Computed density of states near the Fermi level, work function and surface energy for films that contain carbon

The table below lists the density of states near the Fermi level, work function and surface energy of 13 films that contain carbon, all calculated with PBE in VASP.

| crystal | crystal structure | film | DOS within 0.2 eV of the Fermi level (states/eV per atom) | work function (eV) | surface energy (J/m²) |
|---|---|---|---|---|---|
| Si2GeC(010) | Cm | 5.2 Å | 0.405 | 5.05 | 1.12 |
| Si6SnC(11-20) | R3m | 7.5 Å | 0.201 | 4.51 | 0.79 |
| TaWCO(11-20) | P3m1 | 4.5 Å | 0.438 | 4.38 | 0.74 |
| Ta2VC3(001) | Immm | 14.0 Å | 0.594 | 4.02 | 3.43 |
| TaNbTeC(100) | Imm2 | 6.4 Å | 0.519 | 3.84 | 0.79 |
| TaNb2C3(001) | Immm | 14.3 Å | 0.401 | 3.83 | 2.98 |
| Ta6C2N(11-20) | P312 | 5.4 Å | 0.831 | 3.76 | 3.36 |
| Ti2AlC(11-20) | P6_3/mmc | 4.6 Å | 0.832 | 3.74 | 2.42 |
| TiC(110) | rock salt | 6.1 Å | 0.230 | 3.66 | 3.48 |
| Ti4C3N(11-20) | R-3m | 6.1 Å | 0.470 | 3.49 | 3.31 |
| ZrHf2MoC4(010) | C2/m | 8.1 Å | 0.350 | 3.39 | 2.93 |
| ZrTa2C3(010) | Immm | 4.6 Å | 0.385 | 3.09 | 1.69 |
| ZrHf2CN2(010) | Imm2 | 4.6 Å | 0.478 | 2.52 | 1.65 |

No clear pattern connects density of states near the Fermi level with surface energy across the table. The highest density of states near the Fermi level in the table belongs to Ti2AlC(11-20) (0.832 states/eV per atom). The lowest density of states near the Fermi level belongs to Si6SnC(11-20) (0.201 states/eV per atom). Si2GeC(010) and TaNb2C3(001) have nearly the same density of states near the Fermi level (0.405 states/eV per atom and 0.401 states/eV per atom), but their surface energy differs clearly: 1.12 J/m² against 2.98 J/m².